### Degree of spin polarisation near the Fermi level and maximum atomic spin moment for a set of crystals that contain carbon

The table below lists the degree of spin polarisation near the Fermi level and maximum atomic spin moment of 6 crystals that contain carbon, calculated with LAK in VASP. The crystal structures used in these calculations had previously been relaxed with r2SCAN.

```
crystal              degree of spin polarisation (%)  max. spin moment of an atom (μB)
Fe4AsC2Cl (P-6m2)                                 18                               2.7
Mn4AsC2Cl (P-6m2)                                 21                               3.4
Mg2Co3Pt3C2 (P-4m2)                               25                               1.9
Mg2Fe3Co3C2 (P-4m2)                               45                               2.7
TiTa2Cr2C5 (I4/mmm)                               59                               2.5
VSi4C5 (R3m)                                      86                               1.0
```

On the whole, the maximum atomic spin moment is smaller where the degree of spin polarisation near the Fermi level is higher. Compared with Fe4AsC2Cl, Mn4AsC2Cl has the higher degree of spin polarisation near the Fermi level (21 % against 18 %) and nevertheless the larger maximum atomic spin moment (3.4 μB against 2.7 μB), contrary to the tendency. Among these crystals, the maximum atomic spin moment is largest for Mn4AsC2Cl (3.4 μB) and smallest for VSi4C5 (1.0 μB).